The table lists density of states near the Fermi level, Fermi velocity and net spin moment per atom for 8 crystals of space group P-3m1. All values were calculated with PBE in GPAW.

| crystal | DOS within 0.2 eV of the Fermi level (states/eV per atom) | mean Fermi velocity (×10⁵ m/s) | net moment per atom (μB) |
|---|---|---|---|
| NbMnSb2 | 0.626 | 2.88 | 0.9 |
| CoCu2 | 0.756 | 4.09 | 0.5 |
| VCuS2 | 0.966 | 1.24 | 0.5 |
| TiCrSe2 | 0.614 | 2.59 | 1.0 |
| MnCrTe2 | 0.616 | 3.63 | 1.9 |
| Fe2Ni | 1.208 | 2.67 | 2.0 |
| VCrAs2 | 0.663 | 2.67 | 0.9 |
| MnNiTe2 | 0.529 | 4.48 | 0.8 |

In this table, the net spin moment per atom does not follow the Fermi velocity in any clear way.